## Calculated formation energy and lattice parameter a of crystals of space group P4/nmm that contain sulfur

For 10 crystals of space group P4/nmm that contain sulfur, the formation energy and lattice parameter a were calculated with MACE-MPA-0, using MACE 0.3.16, and the results are collected in the following table.

```
crystal  formation energy (eV/atom)  a (Å)
ZrSO                        −2.5121   3.62
CeAsS                       −1.5631   3.95
In2SeS                      −0.4144   4.11
LaCoPS                      −1.1290   3.96
LaCuSO                      −2.1313   3.99
LiLaSO                      −2.5518   4.02
ThPS                        −1.5635   3.92
ZrS                         −1.4691   3.60
NaNdSO                      −2.2476   4.05
LaAgSO                      −2.0863   4.09
```

At one end of the range lies In2SeS, whose lattice parameter a of 4.11 Å is the largest in the table. At the other end lies ZrS, with 3.60 Å. If the crystals are sorted by formation energy, the values of lattice parameter a show no recognisable trend.